Below are 16 point defects in crystals that contain oxygen. For each one, VASP 6.6.1 calculations at the rev-vdW-DF2 level give the outward shift of the neighbours and maximum gap near the Fermi level shown.

```
crystal,crystal structure,defect,mean outward shift of neighbours (Å),max. gap near the Fermi level (eV)
Zn3GeO4,R3m,"Zn vacancy (3-fold site), cell of 31 atoms",0.06,0.622
Sr2Pb2SO3,Fmm2,"O vacancy (site 1 of 2), cell of 31 atoms",0.09,0.522
SnPbO2,P4/nmm,"Sn vacancy, cell of 31 atoms",0.28,0.830
PbO,P4/nmm,"Pb vacancy, −1.5% biaxial strain in the (001) plane, cell of 31 atoms",0.23,1.451
Hg2SO4,P2/c,"Hg vacancy, cell of 27 atoms",-0.07,1.562
AgNO2,Imm2,"Ag vacancy, cell of 31 atoms",0.06,1.112
MnH2O2,C2/m,"H vacancy, cell of 29 atoms",0.13,0.497
GeSnO2,P4/nmm,"Sn-on-Ge antisite, cell of 32 atoms",0.08,0.725
SiO2,I4/mcm,"Si vacancy, cell of 23 atoms",0.07,4.061
Bi2SeO5,Aem2,"Se vacancy, cell of 31 atoms",0.52,1.489
WO2,P6_3/mmc,"O vacancy, cell of 23 atoms",-0.01,0.481
BiBrO,P4/nmm,"Bi vacancy, cell of 23 atoms",0.23,2.322
CrBrO,Pmmn,"Cr vacancy, cell of 23 atoms",0.21,0.201
As3H5O10,P-1,"H vacancy (site 1 of 3), cell of 35 atoms",0.09,2.832
WMoO6,Pm,"Mo-on-W antisite, cell of 32 atoms",-0.01,1.370
MgPbO2,P4mm,"Mg vacancy (site 3 of 3), cell of 23 atoms",0.03,1.279
```

If you sort by maximum gap near the Fermi level, the outward shifts of the neighbours come out with no clear pattern. The outward shift of the neighbours is largest for the Se vacancy in Bi2SeO5, at 0.52 Å, and smallest for the Hg vacancy in Hg2SO4, at -0.07 Å.